### Calculated formation energy, volume per atom and density of crystals that contain titanium

Calculations with PBE in GPAW give the formation energy, volume per atom and density listed below for 13 crystals that contain titanium. The mean atomic mass is given by the formula of each crystal and does not come from the calculations.

```
crystal     structure  formation energy (eV/atom)  volume per atom (Å³)  density (g/cm³)  mean atomic mass (u)
TiCrO3            R32                      −2.393                10.161            4.833                  29.6
Hf2TiTaO8       P-4m2                      −3.005                10.893            9.067                  59.5
TiTa3C4         Pm-3m                      −0.759                11.000           12.053                  79.8
HfTiO4           P2/c                      −3.227                13.043            6.161                  48.4
ZrTiO4           P2/c                      −3.219                13.076            4.298                  33.8
BaTi2PbO6        Imm2                      −2.672                13.314            6.688                  53.6
BaSrZrTiO6         Pm                      −3.169                13.719            5.568                  46.0
TiNbMo2O10       P4mm                      −2.336                14.431            4.049                  35.2
TiTaSi4        P2_1/m                      −0.416                14.758            6.398                  56.9
ZrTiSi3Ge          C2                      −0.501                15.938            5.139                  49.3
HfTiTa2Si4       Pmm2                      −0.345                16.310            8.916                  87.6
TiNb             R-3m                       0.168                18.001            6.493                  70.4
Ti2WSnS8         C2/m                      −0.846                21.380            4.238                  54.6
```

The density ranges from 4.049 g/cm³ for TiNbMo2O10 to 12.053 g/cm³ for TiTa3C4. The table shows a tendency for the mean atomic mass to be higher in crystals whose density is higher. One exception concerns BaSrZrTiO6 and Ti2WSnS8. The density is higher for BaSrZrTiO6 (5.568 g/cm³) than for Ti2WSnS8 (4.238 g/cm³), while the mean atomic mass of BaSrZrTiO6, at 46.0 u, is lower than that of Ti2WSnS8, at 54.6 u. Although its atoms are heavier, Ti2WSnS8 is the less dense of the two. The reason is that they take up more room, with a volume per atom of 21.380 Å³ against 13.719 Å³ for BaSrZrTiO6. A further exception is TiCrO3. Its density of 4.833 g/cm³ is higher than the 4.049 g/cm³ of TiNbMo2O10, yet its mean atomic mass, 29.6 u, is lower than that of TiNbMo2O10 (35.2 u). The lower density of TiNbMo2O10 compared with TiCrO3 arises because its atoms occupy more room (14.431 Å³ against 10.161 Å³ per atom). This outweighs their greater mass.